Using r2SCAN in VASP, we computed the minimum direct gap, density and volume per atom of 9 crystals that contain niobium. The table summarizes these results. The mean atomic mass column requires no calculation. The formula alone determines it.

| crystal | minimum direct gap (eV) | mean atomic mass (u) | density (g/cm³) | volume per atom (Å³) |
|---|---|---|---|---|
| NbCu3Se4 (I-42m) | 0.5 | 74.9 | 5.709 | 21.8 |
| NbRhSn (half-Heusler) | 1.2 | 104.8 | 8.899 | 19.6 |
| Nb2O5 (I4/mmm) | 1.4 | 38.0 | 3.350 | 18.8 |
| NbRhGe (half-Heusler) | 1.3 | 89.5 | 8.504 | 17.5 |
| RbNbO3 (P4mm) | 3.1 | 45.3 | 4.641 | 16.2 |
| Sr2Nb2O7 (Cmc2_1) | 3.3 | 43.0 | 5.136 | 13.9 |
| NbVMoO8 (Cm) | 1.9 | 33.4 | 4.133 | 13.4 |
| AgNbO3 (R3c) | 2.4 | 49.8 | 6.733 | 12.3 |
| LiNbO3 (C2/c) | 4.1 | 29.6 | 4.106 | 12.0 |

Among these crystals, the volume per atom is largest for NbCu3Se4 (21.8 Å³). It is smallest for LiNbO3 (12.0 Å³). We observe an inverse trend between the volume per atom and the minimum direct gap. Exceptions may occur. The trend does not hold for RbNbO3 and NbVMoO8. RbNbO3 has a volume per atom of 16.2 Å³, which is larger than the 13.4 Å³ of NbVMoO8. Its minimum direct gap of 3.1 eV is still larger than the 1.9 eV of NbVMoO8. Averaged over the 6 crystals that contain oxygen, the volume per atom is 14.4 Å³. The other crystals give a mean of 19.6 Å³.